Here we collect 10 single layers and their band gap and electron affinity. Every value was calculated with LAK, using VASP.

<table>
<tr><th>crystal</th><th>band gap (eV)</th><th>electron affinity (eV)</th></tr>
<tr><td>SrBiO2F</td><td>1.91</td><td>2.896</td></tr>
<tr><td>PtSeS</td><td>1.76</td><td>4.526</td></tr>
<tr><td>Sb2Se3</td><td>0.93</td><td>4.780</td></tr>
<tr><td>SrBiTe2F</td><td>0.83</td><td>4.594</td></tr>
<tr><td>SbAsTe2Se</td><td>0.87</td><td>4.173</td></tr>
<tr><td>SrBiS2F</td><td>1.40</td><td>4.035</td></tr>
<tr><td>GeBiSbTe4</td><td>1.00</td><td>4.165</td></tr>
<tr><td>PbO</td><td>2.89</td><td>1.807</td></tr>
<tr><td>SrBiSe2F</td><td>1.19</td><td>4.288</td></tr>
<tr><td>GeBiSbTe3Se</td><td>1.03</td><td>4.084</td></tr>
</table>

On the whole, the band gap and the electron affinity move in opposite directions: a larger band gap tends to come with a smaller electron affinity. PtSeS and GeBiSbTe4 do not follow this. The band gap of PtSeS is larger (1.76 eV versus 1.00 eV), but its electron affinity of 4.526 eV is larger than the 4.165 eV of GeBiSbTe4. The electron affinity ranges from 1.807 eV for PbO up to 4.780 eV for Sb2Se3. If we split the table, the 5 crystals that contain selenium average 4.370 eV in electron affinity, and the remaining ones 3.499 eV.